# Lattice parameter a, band gap and density of crystals of space group P-4 that contain sulfur

I ran r2SCAN calculations in VASP 6.6.1 for 7 crystals of space group P-4 that contain sulfur, and the table collects their lattice parameter a, band gap and density. The mean atomic mass column comes from the chemical formula alone.

```
crystal    a (Å)  band gap (eV)  mean atomic mass (u)  density (g/cm³)
CuBSeS     5.141            1.8                  46.3              5.0
AlCuSeS    5.444            1.9                  50.4              4.2
GaCuSeS    5.465            0.9                  61.1              5.0
AlCuTeS    5.703            1.6                  62.5              4.6
ZrSnSe2S2  5.943            1.4                  72.0              3.8
InCuSeS    5.661            0.2                  72.3              5.3
TlCuSeS    5.757            0.0                  94.7              6.6
```

Lattice parameter a ranges from 5.141 Å for CuBSeS up to 5.943 Å for ZrSnSe2S2. I see a general tendency for a larger lattice parameter a to go with a higher mean atomic mass. One exception is AlCuTeS: its lattice parameter a is larger than that of InCuSeS (5.703 Å against 5.661 Å), yet its mean atomic mass is lower (62.5 u against 72.3 u). I find a steady rise in lattice parameter a along AlCuSeS 5.444 Å, GaCuSeS 5.465 Å, InCuSeS 5.661 Å, TlCuSeS 5.757 Å, as one element moves down its group.